The table lists the distance to the site's neighbours, density of states near the Fermi level and change in volume per atom of 11 point defects in crystals that contain zirconium, calculated with PBE in VASP.

```
crystal      crystal structure                      defect  mean distance to neighbours (Å)  DOS within 0.4 eV of the Fermi level (states/eV per atom)  change in volume (%)
ZrTiSi2                 P2_1/m                      25% Al                           2.7136                                                       0.47                 3.298
ZrHfN2                    Pmma                      25% Pb                           2.5200                                                       0.31                 5.792
ZrHf6N7                   C2/m                     7.14% C                           2.2594                                                       0.29                 0.542
Zr2HfN3                  P-3m1                    8.33% Nb                           2.2587                                                       0.28                -0.720
ZrHf2C3                   Immm   N-doped, cell of 30 atoms                           2.3362                                                       0.14                -0.427
Zr2TiPtSi4                  Pm                      25% Nb                           3.0327                                                       0.53                -1.223
ZrHfTi2Si4                  Pm                    12.5% As                           2.6902                                                       0.41                 0.851
Zr3Ti4PdSi8                 Pm                      25% Sc                           2.7505                                                       0.56                 2.179
ZrTaC2                  P4/mmm  Nb-doped, cell of 32 atoms                           2.3105                                                       0.27                 0.072
ZrGa3                   I4/mmm                     3.7% Al                           2.9284                                                       0.31                -0.061
ZrHf3N4                 P4/mmm  Mo-doped, cell of 32 atoms                           2.2832                                                       0.32                -1.000
```

ZrHfN2 with 25% Pb has the largest change in volume per atom in the table, at 5.792 %, and Zr2TiPtSi4 with 25% Nb the smallest, at -1.223 %. We find no clear link between the density of states near the Fermi level and the change in volume per atom in this set.